Here we have 12 single layers. Their minimum direct gap and ionisation energy were computed with r2SCAN+rVV10, using VASP. Before these calculations, the crystal structures were relaxed with a different method, PBEsol.

| crystal | minimum direct gap (eV) | ionisation energy (eV) |
|---|---|---|
| HgGeCl6 | 3.0 | 7.810 |
| ZrSn2S6 | 1.8 | 6.921 |
| ZrSnS4 | 1.8 | 6.901 |
| ZrHfS4 | 1.4 | 6.668 |
| ZrHf2S6 | 1.6 | 6.664 |
| BiSbN2F2 | 2.4 | 6.579 |
| Mg2SnBr6 | 3.5 | 6.433 |
| BiAsN2F2 | 2.8 | 6.232 |
| BiSb3S6 | 1.2 | 6.007 |
| InSe | 2.5 | 5.667 |
| SnPbO2 | 3.0 | 4.911 |
| GeS | 1.7 | 4.701 |

Looking at the ionisation energy, HgGeCl6 sits at the top with 7.810 eV, while GeS is at the bottom with 4.701 eV. The ionisation energy and the minimum direct gap appear to vary independently across this table. The ionisation energy hardly separates ZrHfS4 (6.668 eV) from BiSbN2F2 (6.579 eV), while the minimum direct gap does: 1.4 eV for ZrHfS4, 2.4 eV for BiSbN2F2.